For 10 crystals of space group P4/mmm, the volume per atom and density were calculated in VASP at the revTPSS level and are listed below. Unlike the other columns, the mean atomic mass is taken from the formula rather than calculated.

```
crystal	volume per atom (Å³)	density (g/cm³)	mean atomic mass (u)
Pb2TeS	30.52	7.808	144
SnPbTeSe	30.71	7.198	133
TiRu5W4	14.41	14.848	129
HfSnPb2O6	13.77	9.737	81
KLaHf2O6	13.82	7.581	63
HfSn3O6	13.67	7.659	63
Ba2ZrTiO6	13.92	6.080	51
Sr2ZrTiO6	13.32	5.114	41
Ca2ZrTiO6	12.93	4.047	32
Mg2ZrTiO6	12.61	3.736	28
```

The highest density in the table belongs to TiRu5W4 (14.848 g/cm³), the lowest to Mg2ZrTiO6 (3.736 g/cm³). Where density is higher, mean atomic mass is usually higher too. Compare TiRu5W4 with Pb2TeS. The density of TiRu5W4 is higher (14.848 g/cm³ against 7.808 g/cm³), yet its mean atomic mass (129 u) is lower than that of Pb2TeS (144 u). Although the atoms of Pb2TeS are heavier than those of TiRu5W4, its volume per atom of 30.52 Å³, against 14.41 Å³, makes it the less dense of the two. Each step in Mg2ZrTiO6 3.736 g/cm³, Ca2ZrTiO6 4.047 g/cm³, Sr2ZrTiO6 5.114 g/cm³, Ba2ZrTiO6 6.080 g/cm³ swaps one element for a heavier member of the same group, and each step raises the density.